Listed below are density and mean nearest-neighbour distance of 7 crystals of space group C2/m. Every value was calculated with MACE-MPA-0 using MACE 0.3.16.

| crystal | density (g/cm³) | mean nearest-neighbour distance (Å) |
|---|---|---|
| Fe3Ni2AgPt6 | 15.12 | 2.668 |
| Sc4AlN5 | 4.21 | 2.189 |
| Li4AlIn2As | 4.15 | 2.640 |
| Ni3Sn4 | 8.43 | 2.614 |
| Mn5Al2Ga3 | 6.57 | 2.631 |
| NiPd | 10.32 | 2.546 |
| HfNb5N6 | 8.97 | 2.205 |

Across the table, the mean nearest-neighbour distance and the density vary without a clear connection. A clear contrast appears between Sc4AlN5 and HfNb5N6: nearly equal in mean nearest-neighbour distance (2.189 Å, 2.205 Å), they differ in density (4.21 g/cm³, 8.97 g/cm³). Looking at the mean nearest-neighbour distance alone, the range runs from 2.189 Å for Sc4AlN5 to 2.668 Å for Fe3Ni2AgPt6.